Calculations with MACE-MPA-0 in MACE supplied the shear modulus, transverse speed of sound and mean nearest-neighbour distance shown below for 12 crystals of space group Pmmm.

| crystal | shear modulus (GPa) | transverse speed of sound (km/s) | mean nearest-neighbour distance (Å) |
|---|---|---|---|
| Hf4TiSiGeSnO16 | 100 | 3.7 | 1.9425 |
| MnFe3Ni5Pt3 | 92 | 2.8 | 2.5364 |
| RbMgHBr2 | 18 | 2.2 | 2.5947 |
| Fe3CoNi8 | 102 | 3.4 | 2.4976 |
| Ni2PdPt | 81 | 2.5 | 2.6279 |
| Fe2CoNi | 50 | 2.5 | 2.5233 |
| HfGeSn2O8 | 92 | 3.6 | 2.0246 |
| TaNb3O8 | 72 | 3.3 | 2.0227 |
| FeNiPdIr | 97 | 2.8 | 2.6293 |
| BaSrTiNbO6 | 87 | 3.9 | 2.1872 |
| TiNb3O8 | 73 | 3.7 | 2.0230 |
| NiCuPd4Sn2 | 51 | 2.2 | 2.7281 |

A larger mean nearest-neighbour distance generally goes with a lower transverse speed of sound in this table, with some exceptions. Compared with TaNb3O8, BaSrTiNbO6 has the larger mean nearest-neighbour distance (2.1872 Å against 2.0227 Å) and yet the higher transverse speed of sound (3.9 km/s against 3.3 km/s). The mean nearest-neighbour distances of Fe3CoNi8 and Fe2CoNi, 2.4976 Å and 2.5233 Å, are nearly equal, whereas their transverse speeds of sound, 3.4 km/s and 2.5 km/s, are distinctly apart.